**Computed density, mean nearest-neighbour distance and band gap of crystals of space group P-42_1m**

The table below lists the density, mean nearest-neighbour distance and band gap of 9 crystals of space group P-42_1m, calculated with PBEsol in VASP. Calculated band gaps from PBEsol usually come out smaller than the measured values.

\begin{tabular}{lrrr}
\hline
crystal & density (g/cm³) & mean nearest-neighbour distance (Å) & band gap (eV) \\
\hline
Sr2MgGe2O7 & 4.29 & 1.9028 & 3.636 \\
Sr2MgPb2O7 & 5.82 & 2.0811 & 1.328 \\
Li2GePbS4 & 4.04 & 2.4125 & 0.000 \\
Li2AgF6 & 3.67 & 1.9224 & 0.000 \\
LiSbTe2 & 5.50 & 2.8683 & 0.000 \\
VGaO4 & 5.08 & 1.8128 & 0.621 \\
Sr2MgSn2O7 & 4.60 & 2.0423 & 2.277 \\
Sr2MgSi2O7 & 3.69 & 1.8096 & 4.508 \\
NbAlO4 & 4.82 & 1.8834 & 2.726 \\
\hline
\end{tabular}

The largest mean nearest-neighbour distance in the set belongs to LiSbTe2 (2.8683 Å), and the smallest belongs to Sr2MgSi2O7 (1.8096 Å). As a rule, though with exceptions, a crystal whose band gap is larger has a smaller mean nearest-neighbour distance. Not every pair follows it, however. For Sr2MgGe2O7 the band gap is 3.636 eV and for VGaO4 it is 0.621 eV, so Sr2MgGe2O7 has the larger band gap, but its mean nearest-neighbour distance of 1.9028 Å is larger than the 1.8128 Å found for VGaO4.